## Substitution energy and density of states near the Fermi level for a set of arsenic-doped crystals

This table collects substitution energy and density of states near the Fermi level for 10 arsenic-doped crystals, each calculated with r2SCAN in VASP 6.6.1.

| crystal | crystal structure | defect | substitution energy (eV) | DOS within 0.4 eV of the Fermi level (states/eV per atom) |
|---|---|---|---|---|
| MoSiC | I4mm | As-doped, cell of 27 atoms | -1.9 | 0.508 |
| SrAuSi3 | I4mm | As-doped, cell of 25 atoms | -0.1 | 0.247 |
| GeSn | Imm2 | As-doped, cell of 30 atoms | 0.2 | 0.130 |
| Au | fcc | As-doped, cell of 27 atoms | 0.7 | 0.259 |
| Si5C3 | Pm | As-doped, cell of 32 atoms | 0.8 | 0.136 |
| ScInTe2 | R3m | As-doped, cell of 28 atoms | 0.8 | 0.129 |
| Hg2TeS | R3m | As-doped, cell of 28 atoms | 0.8 | 0.180 |
| TaAl3 | I4/mmm | As-doped, cell of 36 atoms | 1.4 | 0.238 |
| HfTi3N2 | Amm2 | As-doped, cell of 24 atoms | 4.0 | 0.476 |
| MgCu2O3 | Pmmn | As-doped, cell of 48 atoms | 5.9 | 0.352 |

Sorting the table by density of states near the Fermi level leaves the substitution energy without any clear pattern. The mean substitution energy is -0.4 eV among the 3 crystals that contain silicon and 2.0 eV among the others.

Each defect is neutral, and atoms added or removed are exchanged with the pure elements.